### Table of outward shift of the neighbours, defect formation energy and maximum shift of a host atom for point defects in crystals that contain molybdenum

Below, the outward shift of the neighbours, defect formation energy and maximum shift of a host atom are listed for 8 point defects in crystals that contain molybdenum. These values were obtained from calculations with r2SCAN+D3(BJ) in VASP 6.6.1.

<table>
<tr><th>crystal</th><th>crystal structure</th><th>defect</th><th>mean outward shift of neighbours (Å)</th><th>defect formation energy (eV)</th><th>max. shift of a host atom (Å)</th></tr>
<tr><td>WMoSe2S2</td><td>Cm</td><td>S vacancy (site 3 of 4), cell of 23 atoms</td><td>-0.043</td><td>3.60</td><td>0.07</td></tr>
<tr><td>MoSe2</td><td>P6_3/mmc</td><td>Se-on-Mo antisite, cell of 24 atoms</td><td>0.100</td><td>6.61</td><td>0.16</td></tr>
<tr><td>NbMo3S8</td><td>Pmm2</td><td>Nb-on-Mo antisite (site 2 of 3), cell of 24 atoms</td><td>0.028</td><td>-0.61</td><td>0.03</td></tr>
<tr><td>TiMoSeS3</td><td>P3m1</td><td>S-on-Mo antisite, cell of 24 atoms</td><td>0.085</td><td>5.96</td><td>0.13</td></tr>
<tr><td>MoSeS</td><td>P-6m2</td><td>Se vacancy, cell of 23 atoms</td><td>-0.050</td><td>2.92</td><td>0.06</td></tr>
<tr><td>TiMoS4</td><td>P-6m2</td><td>Mo-on-Ti antisite, cell of 24 atoms</td><td>-0.016</td><td>1.82</td><td>0.02</td></tr>
<tr><td>NbMoSe2S2</td><td>P3m1</td><td>Se vacancy (site 1 of 4), cell of 35 atoms</td><td>0.017</td><td>3.23</td><td>0.11</td></tr>
<tr><td>WMoSe4</td><td>Pmmn</td><td>Se-on-Mo antisite, cell of 24 atoms</td><td>0.098</td><td>5.57</td><td>0.16</td></tr>
</table>

A tendency can be seen for the defect formation energy to be higher where the maximum shift of a host atom is larger. An exception is seen with the Nb-on-Mo antisite in NbMo3S8 and the Mo-on-Ti antisite in TiMoS4: the Nb-on-Mo antisite in NbMo3S8 has the larger maximum shift of a host atom (0.03 Å against 0.02 Å), yet its defect formation energy (-0.61 eV) is lower than that of the Mo-on-Ti antisite in TiMoS4 (1.82 eV). The defect energies are for neutral defects, with atoms exchanged with the pure elements.